Gallium-doped crystals: calculated change in volume per atom, distance to the site's neighbours and substitution energy

The table lists the change in volume per atom, distance to the site's neighbours and substitution energy of 10 gallium-doped crystals. All values were calculated with SevenNet-l3i5 in SevenNet.

```
crystal	crystal structure	defect	change in volume (%)	mean distance to neighbours (Å)	substitution energy (eV)
Y2C3N6	C2/m	Ga-doped, cell of 33 atoms	2.592	1.74	2.9
SrMg2FeH8	P-3m1	Ga-doped, cell of 36 atoms	-0.195	1.75	1.2
Mg2SiO4	P-3m1	Ga-doped, cell of 42 atoms	1.053	1.88	4.6
V3Al3N8	R3	Ga-doped, cell of 28 atoms	0.837	1.95	2.1
ZnGeO3	Pnma	Ga-doped, cell of 40 atoms	0.449	2.00	-0.2
PbO2	Pa-3	Ga-doped, cell of 24 atoms	-2.958	2.06	-0.5
Al3AsP2	P3m1	Ga-doped, cell of 24 atoms	-0.002	2.41	0.4
SiGe	zinc blende	Ga-doped, cell of 32 atoms	0.636	2.48	0.0
AlInSbAs	R3m	Ga-doped, cell of 28 atoms	-0.160	2.63	0.1
CaZn2Sb2	P-3m1	Ga-doped, cell of 30 atoms	0.650	2.77	0.1
```

Ga-doped Mg2SiO4 shows the highest substitution energy in the table, with 4.6 eV. Ga-doped PbO2 lies at the other end, with -0.5 eV. The data show a tendency for the substitution energy and the change in volume per atom to move together. A crystal with a higher substitution energy mostly has a larger change in volume per atom. One exception concerns Ga-doped SrMg2FeH8 and Ga-doped SiGe. Of the two, Ga-doped SrMg2FeH8 has the higher substitution energy, at 1.2 eV compared with 0.0 eV. Its change in volume per atom of -0.195 % is nevertheless smaller than the 0.636 % found for Ga-doped SiGe.

Defects here are uncharged. The pure elements serve as the reservoir for atoms added or removed.